### Data set on crystals that contain antimony, with density and minimum direct gap

The values below were calculated, not measured. They cover density and minimum direct gap for 9 crystals that contain antimony and were obtained with vdW-DF-cx in SIESTA. The mean atomic mass was derived from the formula alone.

| crystal | density (g/cm³) | mean atomic mass (u) | minimum direct gap (eV) |
|---|---|---|---|
| LiNbAlSbO6 (Pm) | 4.82 | 34 | 2.9 |
| Li3Sb (Fm-3m) | 3.31 | 36 | 2.2 |
| AgSbCl4 (C2/m) | 3.81 | 62 | 1.5 |
| GaAlSb2 (P-4m2) | 4.75 | 85 | 0.5 |
| YBi2SbS6 (Cm) | 5.38 | 82 | 1.1 |
| AlGa2Sb3 (I-4m2) | 4.95 | 89 | 0.3 |
| Sb2Te2Se (R3m) | 6.20 | 116 | 0.2 |
| InAlSb2 (P-4m2) | 4.92 | 96 | 0.4 |
| BiSbTe3 (P2/m) | 7.07 | 143 | 0.2 |

In density, the table spanned 3.31 g/cm³ (Li3Sb) to 7.07 g/cm³ (BiSbTe3). On the whole, a higher density went with a smaller minimum direct gap in this table. Against this tendency, LiNbAlSbO6 had a higher density than AgSbCl4 (4.82 g/cm³ and 3.81 g/cm³) but a larger minimum direct gap (2.9 eV and 1.5 eV). Another exception was found for YBi2SbS6 and InAlSb2. The density of YBi2SbS6 was higher (5.38 g/cm³ against 4.92 g/cm³ for InAlSb2), but its minimum direct gap of 1.1 eV was larger than the 0.4 eV of InAlSb2. The density was almost equal for LiNbAlSbO6 and GaAlSb2, at 4.82 g/cm³ and 4.75 g/cm³, while the minimum direct gap differed clearly, at 2.9 eV and 0.5 eV.